# Calculated band gap and volume per atom of crystals that contain bromine

For 11 crystals that contain bromine, the band gap and volume per atom were calculated with PBEsol in VASP. The results follow. The column of mean atomic mass derives from composition alone.

```
crystal               band gap (eV)  mean atomic mass (u)  volume per atom (Å³)
Na4BrF3 (Pm-3m)                5.00                 28.61                 16.94
KHBr2 (I4/mcm)                 4.40                 49.98                 27.14
CsCdBr3 (P6_3/mmc)             2.85                 97.01                 33.70
Cs2TeI3Br3 (R3m)               1.57                112.65                 40.08
Ba10Br4N5Cl (R-3m)             0.96                 89.92                 28.45
Cs2SI3Br3 (R3m)                0.79                102.03                 36.40
Mg6As2PBr3 (R32)               0.60                 47.20                 25.17
Cs2MgHfBr6 (P-3m1)             0.00                 94.80                 31.88
Cs2HfCdBr6 (P-3m1)             0.00                103.61                 33.22
Sr3Fe2Br2O5 (I4/mmm)           0.00                 51.20                 16.22
Na2CuPbBr6 (Fm-3m)             0.00                 79.61                 30.92
```

The volume per atom ranges from 16.22 Å³ for Sr3Fe2Br2O5 to 40.08 Å³ for Cs2TeI3Br3. Where the volume per atom is larger, the mean atomic mass is mostly higher too. Mg6As2PBr3 and Sr3Fe2Br2O5 depart from this. Mg6As2PBr3 has the larger volume per atom (25.17 Å³ against 16.22 Å³), yet its mean atomic mass is lower (47.20 u against 51.20 u).